Density of states near the Fermi level, density and mean nearest-neighbour distance for crystals of space group I4/mmm

Calculated density of states near the Fermi level, density and mean nearest-neighbour distance for 9 crystals of space group I4/mmm are given in the table. The calculations used LDA as implemented in ABINIT. The mean atomic mass is not a result of the calculations. It follows directly from the formula.

| crystal | DOS within 0.2 eV of the Fermi level (states/eV per atom) | density (g/cm³) | mean nearest-neighbour distance (Å) | mean atomic mass (u) |
|---|---|---|---|---|
| BaZn2P2 | 0.1 | 5.527 | 2.603 | 66.01 |
| MoSi2 | 0.1 | 6.453 | 2.570 | 50.71 |
| Zr2HfC3 | 0.1 | 8.931 | 2.295 | 66.16 |
| Au2Sn | 0.3 | 15.043 | 2.781 | 170.88 |
| HfTa2C3 | 0.3 | 14.455 | 2.210 | 96.07 |
| CaNi2As2 | 0.5 | 6.608 | 2.463 | 61.46 |
| BaIr2P2 | 0.5 | 10.165 | 2.535 | 116.74 |
| WP2 | 0.5 | 10.304 | 2.578 | 81.93 |
| TiSi2 | 0.8 | 4.229 | 2.595 | 34.68 |

Comparing the mean nearest-neighbour distance with the density across the table, no consistent relation emerges. With mean nearest-neighbour distances of 2.578 Å and 2.595 Å, WP2 and TiSi2 hardly differ in this respect, whereas their densities of 10.304 g/cm³ and 4.229 g/cm³ do. The mean nearest-neighbour distance ranges from 2.210 Å for HfTa2C3 to 2.781 Å for Au2Sn.

Measured volumes are generally somewhat larger than those from LDA, and measured densities correspondingly somewhat lower.